Data on Young's modulus, maximum zone-centre phonon frequency without LO shift and mean nearest-neighbour distance for crystals of three elements

Using CP2K with rev-vdW-DF2, we calculated the Young's modulus, maximum zone-centre phonon frequency without LO shift and mean nearest-neighbour distance of 9 crystals of three elements, and the results are collected in the table. Unlike the other columns, the mean atomic mass comes directly from the formula, not from calculation.

| crystal | structure | Young's modulus (GPa) | max. phonon at Γ, no LO shift (cm⁻¹) | mean nearest-neighbour distance (Å) | mean atomic mass (u) |
|---|---|---|---|---|---|
| Li2AlAg | F-43m | 70.09 | 390 | 2.728 | 37 |
| Al2TeC | R3m | 101.13 | 677 | 2.153 | 48 |
| Ti2Se3S | P3m1 | 46.36 | 349 | 2.534 | 61 |
| SrHfO3 | cubic perovskite | 263.80 | 558 | 2.225 | 63 |
| KSnP | P6_3mc | 46.51 | 301 | 2.857 | 63 |
| Pt2SnS6 | P-31m | 57.83 | 333 | 2.433 | 78 |
| HfSeS | P-3m1 | 63.31 | 314 | 2.612 | 97 |
| TaSnSe4 | P2/m | 48.26 | 207 | 2.639 | 103 |
| BiSbSe3 | R3m | 57.40 | 187 | 2.913 | 114 |

In general, a higher maximum zone-centre phonon frequency without LO shift goes with a higher Young's modulus in this table. For Ti2Se3S (maximum zone-centre phonon frequency without LO shift 349 cm⁻¹, Young's modulus 46.36 GPa) and BiSbSe3 (maximum zone-centre phonon frequency without LO shift 187 cm⁻¹, Young's modulus 57.40 GPa), the tendency fails: the higher maximum zone-centre phonon frequency without LO shift belongs to Ti2Se3S, yet its Young's modulus is lower. Among all entries, SrHfO3 shows the highest Young's modulus (263.80 GPa) and Ti2Se3S the lowest (46.36 GPa).